Substitution energy and change in volume per atom across point defects in crystals that contain oxygen

Below are 12 point defects in crystals that contain oxygen. The substitution energy and change in volume per atom shown for them are PBEsol results from VASP 6.6.1.

\begin{tabular}{lrrrr}
\hline
crystal & crystal structure & defect & substitution energy (eV) & change in volume (\%) \\
\hline
ZnCdSiGeO6 & R3 & Al-doped, cell of 40 atoms & -1.773 & -1.27 \\
Rb3CuO2 & P2\_1/c & Ba-doped, cell of 24 atoms & -0.367 & 3.37 \\
Na2Ti2Sb2O & I4/mmm & Mg-doped, cell of 35 atoms & 0.354 & -0.56 \\
MgSe2O5 & Pbcn & In-doped, cell of 32 atoms & 0.779 & 4.15 \\
GeSn3O8 & Pmmm & Ga-doped, cell of 24 atoms & 1.502 & -1.76 \\
Ag2O & Pn-3m & N-doped, cell of 24 atoms & 2.677 & -0.94 \\
MgO & rock salt & Zn-doped, cell of 32 atoms & 2.844 & 0.29 \\
ZnCdO2 & P3m1 & P-doped, cell of 32 atoms & 4.131 & 3.25 \\
LiNbO3 & R3c & Cr-doped, cell of 40 atoms & 4.321 & -1.46 \\
Ba2ZrNbO6 & P4/mmm & Ag-doped, cell of 40 atoms & 4.953 & -0.91 \\
MgZnO2 & Pmmm & Au-doped, cell of 48 atoms & 7.541 & 2.22 \\
Si3GeO8 & Immm & Ag-doped, cell of 36 atoms & 10.317 & 3.70 \\
\hline
\end{tabular}

In the table, In-doped MgSe2O5 has the largest change in volume per atom. That value is 4.15 %. At the other end sits Ga-doped GeSn3O8, with -1.76 %. Put the substitution energy next to the change in volume per atom. No clear pattern shows up in this set. We treat the defects as neutral. Each energy assumes the atoms come from or go to the pure elements.